# Band gap and electron affinity computed for a set of films that contain fluorine

The table lists band gap and electron affinity for 17 films that contain fluorine, calculated with PBE in VASP.

```
crystal         crystal structure                              film  band gap (eV)  electron affinity (eV)
Ge4F(0001)                      –  13 Å, H-capped, F at the surface            0.0                   7.041
AgHF2(10-10)                 R-3m                             5.6 Å            1.0                   5.369
CdF2(111)                fluorite                            15.9 Å            3.0                   5.283
LiAgF2(110)                 I-42d                             7.3 Å            2.1                   4.181
HfAlN2F(11-20)              P-6m2                            10.0 Å            0.5                   3.860
BiF3(100)                    Pnma                             9.8 Å            4.4                   3.231
CaCdF4(100)                  Pmmn                             5.8 Å            3.6                   3.166
LaTaN2F2(110)              Cmc2_1                             3.7 Å            2.6                   2.898
BaZnPF(100)                P4/nmm                             8.3 Å            1.2                   2.591
CaF2(010)                       –             8 Å, F at the surface            5.7                   2.280
Li2ClF(11-20)                P3m1                            14.2 Å            5.5                   1.904
Cs2IF(11-20)                 R-3m                             7.2 Å            3.2                   1.684
K2SiF6(110)                 Fm-3m                             5.8 Å            6.7                   1.550
BaSrF4(100)                Pmn2_1                             6.0 Å            5.9                   1.344
Rb3B3H8F4(001)                  –            10 Å, F at the surface            5.3                   1.062
BaF2(010)                    Pnma                             8.2 Å            5.8                   1.041
CsRbF2(11-20)                R-3m                             8.4 Å            4.3                   0.909
```

Among these crystals, Ge4F(0001) has the largest electron affinity, 7.041 eV, and CsRbF2(11-20) has the smallest, 0.909 eV. Crystals with a larger electron affinity tend to have a smaller band gap, though not in every case. A departure from this pattern is seen for CaF2(010) and CsRbF2(11-20). Their electron affinities are 2.280 eV and 0.909 eV, so CaF2(010) has the larger electron affinity, but the band gaps are 5.7 eV and 4.3 eV, so the band gap of CaF2(010) is larger. The same kind of deviation appears for CdF2(111) and BaZnPF(100). With 5.283 eV, CdF2(111) has the larger electron affinity of the two (against 2.591 eV for BaZnPF(100)), and yet its band gap of 3.0 eV is larger than the value of 1.2 eV for BaZnPF(100).